Crystals that contain silicon: formation energy, Young's modulus and Debye temperature

Take 9 crystals that contain silicon. Their formation energy, Young's modulus and Debye temperature were worked out with PET-MAD-S 1.6 in UPET 0.3.1, and that is what the table shows.

| crystal | structure | formation energy (eV/atom) | Young's modulus (GPa) | elastic Debye temperature (K) |
|---|---|---|---|---|
| Si5GeSn2 | P3m1 | 0.155 | 90 | 345.02 |
| Si10GeSn5 | P2 | 0.133 | 97 | 352.00 |
| TiTaSi2 | R-3m | -0.313 | 145 | 361.38 |
| PdPtSi2 | Cc | -0.618 | 187 | 361.96 |
| Hf3Rh3Si2Ge | P-6 | -1.055 | 228 | 369.79 |
| HfMoSiC | R3m | -0.472 | 237 | 432.58 |
| Zr3HfSi8 | P-1 | -0.636 | 225 | 524.74 |
| W2Si3Ge | P4mm | -0.184 | 387 | 542.78 |
| Si7C5 | Cm | 0.315 | 267 | 873.86 |

If you run down the column, Si7C5 has the highest Debye temperature at 873.86 K, and Si5GeSn2 has the lowest at 345.02 K. The Debye temperature and the Young's modulus go the same way on the whole, in that the higher the one, the higher the other, as a rule rather than without fail. Compare Zr3HfSi8 with Hf3Rh3Si2Ge. The Debye temperature is higher for Zr3HfSi8 (524.74 K against 369.79 K), but the Young's modulus of Zr3HfSi8 is lower (225 GPa against 228 GPa).